Worked example: phonon-limited resistivity at 300 K, product of resistivity and mean free path and lattice parameter a of crystals with the rock-salt structure

For this exercise we take 11 crystals with the rock-salt structure and tabulate their phonon-limited resistivity at 300 K, product of resistivity and mean free path and lattice parameter a. Every value was calculated with r2SCAN, using the unnamed code.

| crystal | resistivity from phonons at 300 K (μΩ cm) | resistivity × mean free path (×10⁻¹⁶ Ω m²) | a (Å) |
|---|---|---|---|
| NiI | 17.1 | 8.47 | 5.44 |
| ZrB | 11.1 | 7.25 | 4.91 |
| ScS | 34.1 | 8.69 | 5.21 |
| TiN | 16.9 | 6.02 | 4.23 |
| NiH | 5.0 | 6.95 | 3.68 |
| YS | 25.8 | 10.01 | 5.53 |
| ZrC | 18.1 | 32.35 | 4.71 |
| TiC | 11.7 | 23.14 | 4.33 |
| LaS | 18.3 | 11.30 | 5.89 |
| HfC | 13.1 | 28.03 | 4.64 |
| HfB | 9.2 | 6.96 | 4.83 |

The phonon-limited resistivity at 300 K and the lattice parameter a broadly rise together: the crystals with a higher phonon-limited resistivity at 300 K are, for the most part, those with a larger lattice parameter a. Compare TiN with HfB: TiN has the higher phonon-limited resistivity at 300 K, 16.9 μΩ cm as against 9.2 μΩ cm, and yet its lattice parameter a (4.23 Å) is smaller than that of HfB (4.83 Å). The series ScS 5.21 Å, YS 5.53 Å, LaS 5.89 Å shows the lattice parameter a growing steadily as one element is replaced by the next one down its group.